## Crystals of two elements: effective electron mass, mean nearest-neighbour distance and formation energy

Listed below are 6 crystals of two elements. Their effective electron mass, mean nearest-neighbour distance and formation energy were calculated in VASP 6.6.1 with TPSS. The mean atomic mass is not a calculated result. It follows from the formula.

| crystal | electron mass (mₑ) | mean nearest-neighbour distance (Å) | mean atomic mass (u) | formation energy (eV/atom) |
|---|---|---|---|---|
| HfO2 (Pca2_1) | 1.8 | 2.0672 | 70.16 | -3.6035 |
| HfO2 (Pbca) | 0.9 | 2.0517 | 70.16 | -3.5729 |
| HfS2 (Pca2_1) | 0.9 | 2.5244 | 80.87 | -1.4928 |
| AlN (wurtzite) | 0.3 | 1.8957 | 20.49 | -1.4916 |
| AlAs (zinc blende) | 0.3 | 2.4714 | 50.95 | -0.4917 |
| Sn3N4 (I-43d) | 0.1 | 2.0789 | 58.88 | 0.2544 |

Mostly, a crystal with a higher formation energy has a smaller effective electron mass. Of all entries, Sn3N4 has the highest formation energy and HfO2 (Pca2_1) the lowest formation energy, with 0.2544 eV/atom and -3.6035 eV/atom.